The table below lists the change in volume per atom and distance to the site's neighbours of 10 point defects in crystals that contain zirconium, all calculated with PBE in GPAW.

| crystal | crystal structure | defect | change in volume (%) | mean distance to neighbours (Å) |
|---|---|---|---|---|
| Zr | Cmcm | 12.5% Ca, −1.5% biaxial strain in the (10-10) plane | 2.4 | 3.23 |
| Zr3Ag | P4/mmm | 16.7% Sc, −1% biaxial strain in the (001) plane | 0.7 | 3.10 |
| ZrPtSi | Pnma | 25% Ti | −2.2 | 3.03 |
| ZrGa2 | Cmmm | 6.25% Zn | −0.2 | 2.91 |
| Zr2HfTiSi4 | Pm | 25% Nb | −1.8 | 2.72 |
| ZrO2 | P4_2/nmc | 25% P | 35.6 | 2.65 |
| ZrNbC2 | R-3m | 25% Sc | −0.6 | 2.32 |
| ZrN | NiAs type | 25% C | 2.1 | 2.30 |
| Zr2HCl | P-4m2 | Ti-doped, cell of 32 atoms | −1.0 | 1.88 |
| ZrHfSi2O8 | I-4m2 | 12.5% Al | 0.9 | 1.76 |

Between the change in volume per atom and the distance to the site's neighbours there is no clear relation in this table. The largest change in volume per atom in the table belongs to ZrO2 with 25% P (35.6 %), the smallest to ZrPtSi with 25% Ti (−2.2 %).